### Calculated change in volume per atom and distance to the site's neighbours of point defects in crystals that contain silver

All values of change in volume per atom and distance to the site's neighbours in the table refer to 10 point defects in crystals that contain silver and were computed with the unnamed code at the r2SCAN level.

```
crystal,crystal structure,defect,change in volume (%),mean distance to neighbours (Å)
Ag5HgSn2,Pm,5% Pb,3.989,3.2514
InAgAsCl,P3m1,25% Zn,-4.362,2.4153
CdCuAgSiS4,I-4,"Cl-doped, cell of 32 atoms",2.477,2.8433
Mg2InAgS4,I-42m,5% Bi,2.130,2.8269
TaAgS3,Cmcm,5.56% P,-0.431,2.4702
AgSn2,fluorite,"Ga-doped, cell of 24 atoms",-1.406,2.8231
Ag3Pt,Cu3Au type,"Ir-doped, cell of 32 atoms",-0.190,2.8519
Ag3SO4F,P-43m,"Na-doped, cell of 36 atoms",-0.707,2.3927
InAg2BiS4,Pmn2_1,12.5% Cl,2.470,2.8556
Ag,fcc,"Ge-doped, cell of 27 atoms",0.203,2.9046
```

Among the crystals in the table, Ag5HgSn2 with 5% Pb has the largest distance to the site's neighbours (3.2514 Å), whereas Na-doped Ag3SO4F has the smallest (2.3927 Å). The change in volume per atom and the distance to the site's neighbours tend to increase together, so that crystals whose change in volume per atom is larger mostly show a larger distance to the site's neighbours.

Not all pairs follow the trend. For Cl-doped CdCuAgSiS4, the change in volume per atom is larger than for Ge-doped Ag (2.477 % against 0.203 %), while the distance to the site's neighbours of Cl-doped CdCuAgSiS4 (2.8433 Å) is smaller than that of Ge-doped Ag (2.9046 Å). An additional exception appears for Mg2InAgS4 with 5% Bi and Ir-doped Ag3Pt, where the larger change in volume per atom belongs to Mg2InAgS4 with 5% Bi (2.130 %, as opposed to -0.190 %) even though the distance to the site's neighbours of Mg2InAgS4 with 5% Bi is smaller (2.8269 Å compared with 2.8519 Å).